The calculations used PBE+D3(BJ) as implemented in VASP. They were carried out for 6 crystals of space group P3_221 that contain oxygen. The table gives the resulting band gaps. The crystal structures had been relaxed with PBE before these calculations. The mean atomic mass depends only on the formula. It is not an output of the calculations.

| crystal | band gap (eV) | mean atomic mass (u) |
|---|---|---|
| AlPO4 | 5.6 | 20 |
| AlNO4 | 5.3 | 17 |
| AlAsO4 | 3.7 | 28 |
| GeO2 | 3.2 | 35 |
| AlSbO4 | 2.6 | 35 |
| AlBiO4 | 1.2 | 50 |

In most pairs of crystals, the one with the larger band gap has the lower mean atomic mass. AlPO4 does not fit this pattern when set beside AlNO4. Its band gap is larger, 5.6 eV against 5.3 eV. Its mean atomic mass is higher, 20 u against 17 u. The series AlNO4 5.3 eV, AlPO4 5.6 eV, AlAsO4 3.7 eV, AlSbO4 2.6 eV, AlBiO4 1.2 eV follows one group of the periodic table downward. The band gap shows no steady trend along it.